This record gives calculated minimum direct gaps for 19 crystals of four elements. The calculations were run in GPAW 26.7.0 with HSE06@PBE. The geometries used were taken from prior relaxations with r2SCAN. No calculation was needed for the mean atomic mass, which followed from the formula.

```
crystal      structure  minimum direct gap (eV)  mean atomic mass (u)
Na4ZnCdS4         I222                      3.1                 39.80
Na3SbSeS3          R3m                      2.8                 45.74
CaZr2PbO6       P4/mmm                      4.3                 52.57
ZrHf2GeO8        I-42m                      6.5                 54.07
SrCaHf2O6       P4/mmm                      5.9                 58.07
Al3In2As4P          Cm                      1.8                 64.12
Zn3Cd3SeS5        P3m1                      2.2                 64.39
LaTa2AlS8           C2                      1.9                 65.36
Sr2TaBiO6         Amm2                      4.8                 66.12
MgCd5SeS5         P31m                      2.2                 68.80
SrGaSnH           P3m1                      1.1                 69.27
AlGa3SbAs3        Amm2                      1.0                 72.83
Ge8Te3Se2S3       C2/m                      0.5                 76.12
Ba4ZrHf3S12        P-1                      2.2                 78.04
AlGaIn2As4       P-42m                      1.0                 78.25
Zn2CdHg2S5        Imm2                      1.5                 80.47
Al2InSb2As          Cm                      1.2                 81.20
GaInCdSe4          I-4                      1.9                 87.55
MgCd2HgTe4          Cm                      1.3                120.01
```

The upper end of the minimum direct gap range was 6.5 eV, for ZrHf2GeO8. The lower end was 0.5 eV, for Ge8Te3Se2S3. A higher mean atomic mass mostly went together with a smaller minimum direct gap. The trend did not hold for GaInCdSe4 compared with AlGa3SbAs3. Although GaInCdSe4 had the higher mean atomic mass (87.55 u versus 72.83 u), its minimum direct gap (1.9 eV) was larger than that of AlGa3SbAs3 (1.0 eV). The 4 crystals that contain oxygen had a mean minimum direct gap of 5.4 eV, the others one of 1.7 eV. Similar mean atomic mass did not mean similar minimum direct gap here: LaTa2AlS8 and Sr2TaBiO6 had 65.36 u and 66.12 u, but 1.9 eV and 4.8 eV.